## Distance to the site's neighbours and change in volume per atom for point defects in crystals that contain platinum

Listed here are 13 point defects in crystals that contain platinum with their distance to the site's neighbours and change in volume per atom. All values were calculated with PBEsol in the unnamed plane-wave code.

```
crystal      crystal structure                                             defect  mean distance to neighbours (Å)  change in volume (%)
ScPtSb            half-Heusler                         Ca-doped, cell of 48 atoms                             2.86                   0.7
Pd2Pt2Si3Ge                 Pm  8.33% Bi, −1.6% biaxial strain in the (001) plane                             2.83                   3.2
Zr3TiPt4Si4                 Pm                         Pd-doped, cell of 24 atoms                             2.80                   0.0
TiPt3               Cu3Au type                         Co-doped, cell of 32 atoms                             2.70                  -1.0
FeNiPt2                 P4/mmm                                             25% Co                             2.65                  -0.6
NiPt5SiGe3                Amm2                         Sb-doped, cell of 30 atoms                             2.64                   1.7
In2Pt             antifluorite                                           3.85% Ga                             2.64                  -0.7
Ni7Pt                     C2/m                                           7.14% Pd                             2.56                   2.4
Ni5Pd2Pt                P4/mmm                                           12.5% Fe                             2.53                  -0.8
SrPt3P                  P4/nmm                         Pd-doped, cell of 30 atoms                             2.39                   0.1
PtN2                      Pa-3                         Cd-doped, cell of 48 atoms                             2.19                   1.5
Pt2Si3Sn2C3               P3m1                          B-doped, cell of 40 atoms                             1.95                   0.3
CoPtO2                    R-3m                                             25% Ni                             1.93                   0.9
```

The change in volume per atom and the distance to the site's neighbours show no clear relation in this table. For distance to the site's neighbours, the extremes are Ca-doped ScPtSb with 2.86 Å and CoPtO2 with 25% Ni with 1.93 Å.